Table of ionisation energy, band gap and electron affinity for films that contain chlorine

The ionisation energy, band gap and electron affinity of 8 films that contain chlorine follow. They were calculated with VASP 6.6.1, using revTPSS. The crystal structures were relaxed beforehand with a different method, PBEsol.

| crystal | crystal structure | film | ionisation energy (eV) | band gap (eV) | electron affinity (eV) |
|---|---|---|---|---|---|
| CsCl(110) | CsCl type | 11.5 Å | 5.48 | 4.7 | 0.7 |
| LiCl(001) | rock salt | 7.6 Å | 7.08 | 6.1 | 0.9 |
| BaHCl(100) | P4/nmm | 10.9 Å | 4.74 | 3.7 | 1.0 |
| NaClO3(001) | P2_1/m | 6.2 Å | 6.78 | 5.7 | 1.1 |
| Cs2TeCl6(111) | Fm-3m | 18.1 Å | 6.02 | 2.8 | 3.2 |
| Mg2BrCl3(11-20) | P-6m2 | 10.8 Å | 6.69 | 3.4 | 3.3 |
| Cs2TiCl6(111) | Fm-3m | 17.6 Å | 6.68 | 2.5 | 4.2 |
| Cs2TiBr2Cl4(110) | Imm2 | 18.0 Å | 6.17 | 1.9 | 4.3 |

There is a negative tendency. Where the band gap is larger, the electron affinity is mostly smaller. Compare LiCl(001) and CsCl(110). The band gap of LiCl(001) is larger: 6.1 eV against 4.7 eV. But its electron affinity is larger: 0.9 eV against 0.7 eV. For the 4 crystals that contain caesium, the band gap averages 3.0 eV. The remaining crystals average 4.7 eV.